We now look at 10 crystals that contain calcium. Their density, band gap and maximum zone-centre phonon frequency without LO shift, as given below, come from r2SCAN calculations carried out in the unnamed plane-wave code.

```
crystal,structure,density (g/cm³),band gap (eV),"max. phonon at Γ, no LO shift (cm⁻¹)"
CaSn3,Cu3Au type,6.186,0.00,180.99
CaIn2O4,spinel,5.547,2.64,597.89
CaZnGeSe3,P-6,4.655,0.00,186.20
Ca2CdSe2F2,P-4m2,4.618,2.49,336.14
CaGaAsO,P6_3mc,4.418,2.09,640.84
Ca2ScRuO6,Fm-3m,4.356,0.56,877.49
CsCaF3,cubic perovskite,4.144,8.05,369.65
CaSeO4,I4_1/a,4.091,4.46,865.35
Sr2CaGa3Si3H3,R3,3.895,0.64,1175.21
Ca2H3NO6,P-62m,2.774,3.37,3832.01
```

There is a general tendency for the density to be lower in crystals whose maximum zone-centre phonon frequency without LO shift is higher. Not every pair follows this. Although CaIn2O4 has a higher maximum zone-centre phonon frequency without LO shift than Ca2CdSe2F2 (597.89 cm⁻¹ against 336.14 cm⁻¹), its density is higher (5.547 g/cm³ against 4.618 g/cm³).